The table below lists the Poisson's ratio, longitudinal speed of sound, effective hole mass and shear modulus of 10 crystals that contain aluminium, all calculated with PBE in Quantum ESPRESSO.

```
crystal,structure,Poisson's ratio,longitudinal speed of sound (km/s),hole mass (mₑ),shear modulus (GPa)
AlB2SbP2,P3m1,0.204,7.3,0.3,74
LiAlC,P6_3/mmc,0.228,8.0,0.6,48
AlSb,zinc blende,0.254,4.6,0.2,29
Al4As3P,P-43m,0.254,6.2,0.3,42
AlP,wurtzite,0.266,7.9,0.4,46
AlInAs2,P-4m2,0.268,4.7,0.1,32
Al3GaS6,R3,0.288,6.9,0.7,46
YAlGaN3,Cm,0.312,7.1,1.2,67
Al2CdTe4,spinel,0.326,3.7,0.4,18
ZnAlInS4,R3m,0.335,5.4,1.0,27
```

In this set, AlB2SbP2 stands at the top in shear modulus, with 74 GPa, and Al2CdTe4 at the bottom, with 18 GPa. The shear modulus and the longitudinal speed of sound tend to rise together: most crystals with a higher shear modulus also have a higher longitudinal speed of sound. A case that does not fit is that of AlB2SbP2 and LiAlC. The shear modulus is 74 GPa for AlB2SbP2 and 48 GPa for LiAlC, and the longitudinal speed of sound is 7.3 km/s and 8.0 km/s, so the crystal with the higher shear modulus here has the lower longitudinal speed of sound.